The table lists volume per atom and density for 11 crystals that contain tellurium, calculated with CHGNet 0.3.0 in the chgnet package. Mean atomic mass is not a calculated result. It follows from the formula.

```
crystal	structure	volume per atom (Å³)	density (g/cm³)	mean atomic mass (u)
Cd6TeSe2S3	P4/mmm	24.29	6.02	88.0
MgZnTe2	R-3m	25.50	5.61	86.2
Sc2GeTe2Se2	Imm2	26.85	5.09	82.2
Zn5Te4Se	Cm	28.41	5.35	91.6
Cd2TeSe	P-4m2	32.98	5.43	107.8
MgTe	zinc blende	34.44	3.66	76.0
Zn2Cd3Hg2Te7	R3m	34.46	6.07	125.9
ZnCd3Te4	P-43m	34.55	5.49	114.1
ZnCdHg2Te4	P-42m	34.85	6.49	136.2
PbTe	rock salt	35.52	7.83	167.4
SrPbTe2	R-3m	36.76	6.21	137.5
```

Volume per atom is largest for SrPbTe2, at 36.76 Å³, and smallest for Cd6TeSe2S3, at 24.29 Å³. In most pairs of crystals, the one with the larger volume per atom also has the higher mean atomic mass.

MgTe and Cd6TeSe2S3 break the pattern. Volume per atom: 34.44 Å³ for MgTe, 24.29 Å³ for Cd6TeSe2S3. Mean atomic mass: 76.0 u for MgTe, 88.0 u for Cd6TeSe2S3, so the mean atomic mass of MgTe is lower. Mean volume per atom: 28.13 Å³ for the 4 crystals that contain selenium, 33.73 Å³ for the rest.